Below are WC values of maximum atomic spin moments for 9 crystals of four elements, obtained with FLEUR. Before these calculations, each structure was relaxed with PBE. Unlike the other columns, the mean atomic mass is fixed by the formula alone.

```json
[
  {"crystal": "InCoAu2Sn", "structure": "P3m1", "max. spin moment of an atom (μB)": 1.63, "mean atomic mass (u)": 137},
  {"crystal": "InCoAu2Sb", "structure": "P3m1", "max. spin moment of an atom (μB)": 1.62, "mean atomic mass (u)": 138},
  {"crystal": "Ti2VWO8", "structure": "Pmmm", "max. spin moment of an atom (μB)": 1.16, "mean atomic mass (u)": 38},
  {"crystal": "Fe3CoAg4Pt4", "structure": "Pmm2", "max. spin moment of an atom (μB)": 3.19, "mean atomic mass (u)": 120},
  {"crystal": "EuAgPdAs2", "structure": "P4/nmm", "max. spin moment of an atom (μB)": 6.70, "mean atomic mass (u)": 103},
  {"crystal": "TaFeNiPt", "structure": "P4mm", "max. spin moment of an atom (μB)": 2.89, "mean atomic mass (u)": 123},
  {"crystal": "EuFe2AsP", "structure": "I4mm", "max. spin moment of an atom (μB)": 6.61, "mean atomic mass (u)": 74},
  {"crystal": "Co2Ni2SiGe", "structure": "P3m1", "max. spin moment of an atom (μB)": 0.00, "mean atomic mass (u)": 56},
  {"crystal": "CoCuAgPt", "structure": "Pmmm", "max. spin moment of an atom (μB)": 1.92, "mean atomic mass (u)": 106}
]
```

Here the mean atomic mass does not follow the maximum atomic spin moment in any evident way. A mean maximum atomic spin moment of 1.67 μB holds for the 5 crystals that contain cobalt, compared with 4.34 μB for the others.